For 12 crystals of space group P4/mmm, the volume per atom, elastic constant C44 and elastic constant C11 were calculated with PBE. The calculations were done in VASP. The table shows the results.

```
crystal     volume per atom (Å³)  C44 (GPa)  C11 (GPa)
InAlN2                      11.0     169.16      395.4
HfAlC2                      11.5      82.00      369.3
AlCo2Ir                     12.3     175.50      293.0
NbAlCo2                     12.8     114.66      305.4
CuMo                        13.9     115.21      349.8
Ca2ZrHfO6                   14.0      66.32      273.3
Sr2ZrHfO6                   14.4      77.87      278.1
Ba2Sn3PbO9                  14.4      83.06      250.9
NiAu2Pd                     15.5      76.06      165.4
TaNbGe2                     18.2      26.07      224.9
Yb2SO                       18.5      44.71      153.8
Cd2TeS                      25.0      23.43       90.3
```

Most crystals with a higher elastic constant C11 show a smaller volume per atom. This does not have to hold for every pair. One exception can be seen when CuMo is compared with AlCo2Ir. CuMo has the higher elastic constant C11, 349.8 GPa against 293.0 GPa. But its volume per atom is larger, 13.9 Å³ against 12.3 Å³. Cd2TeS has a volume per atom of 25.0 Å³. This is the largest volume per atom in the table. InAlN2 has the smallest volume per atom, at 11.0 Å³.

With PBE, volumes tend to be slightly too large. The densities then tend to be slightly too small.